The electronic permittivity and formation energy of 17 crystals that contain oxygen were calculated with LDA, using VASP, and are given in the table.

```
crystal           structure  electronic relative permittivity  formation energy (eV/atom)
SrTiO3               I4/mcm                              6.39                       -3.60
MgHf2ZnO6                R3                              4.33                       -3.28
TiO2                   Pbcn                              7.59                       -3.46
NbAlO4                P-4m2                              6.08                       -3.10
CaTi2PbO6             I-42m                              7.52                       -3.12
Ca2ScTaO6             Fm-3m                              4.82                       -3.47
BaTiO3     cubic perovskite                              6.82                       -3.53
Sc2TiGeO6                R3                              7.15                       -3.21
Si3GeO8                Immm                              3.60                       -2.88
MgVPO6                   Cm                              3.61                       -2.68
Ta2O5                I4/mmm                              4.22                       -2.99
YClO                 P4/nmm                              4.51                       -3.48
HfTiPb2O6              I4/m                              7.46                       -2.80
ZrSiO4               I4_1md                              4.62                       -3.31
SiO2                 C222_1                              2.25                       -3.14
BaCaTi2O6             I-42m                              6.55                       -3.52
Li2TiMoO6               R-3                              8.18                       -2.72
```

- The electronic permittivity of Li2TiMoO6, 8.18, is the highest in the table. That of SiO2, 2.25, is the lowest.
- In this set, electronic permittivity does not follow formation energy in any clear way.
- Crystals that contain titanium (8 of them) average 7.21 in electronic permittivity. The others average 4.23.
- With formation energy at -3.46 eV/atom for TiO2 and -3.47 eV/atom for Ca2ScTaO6, electronic permittivity still separates them: 7.59 and 4.82.